### Mean nearest-neighbour distance and density of crystals of two elements

Calculated mean nearest-neighbour distance and density for 8 crystals of two elements (PET-MAD-S 1.6, UPET 0.3.1). The column of mean atomic mass was worked out from the formulae, not calculated.

| crystal | structure | mean nearest-neighbour distance (Å) | density (g/cm³) | mean atomic mass (u) |
|---|---|---|---|---|
| CuTe | rock salt | 2.736 | 7.745 | 95.57 |
| MgH2 | Pa-3 | 1.954 | 1.595 | 8.77 |
| Ag2O3 | Fdd2 | 1.991 | 7.079 | 52.75 |
| LaI3 | P6_3/m | 3.331 | 5.390 | 129.90 |
| CdSe | P6_3mc | 2.655 | 5.509 | 95.69 |
| In2Se3 | P6_1 | 2.589 | 5.233 | 93.31 |
| WMo | C2/m | 2.738 | 14.619 | 139.90 |
| WP2 | C2/m | 2.390 | 9.259 | 81.93 |

- LaI3 has the largest mean nearest-neighbour distance, at 3.331 Å. MgH2 has the smallest, at 1.954 Å.
- Where the mean atomic mass is higher, the mean nearest-neighbour distance tends to be larger as well.
- Compare CdSe with CuTe: CdSe has the higher mean atomic mass (95.69 u against 95.57 u) but the smaller mean nearest-neighbour distance (2.655 Å against 2.736 Å).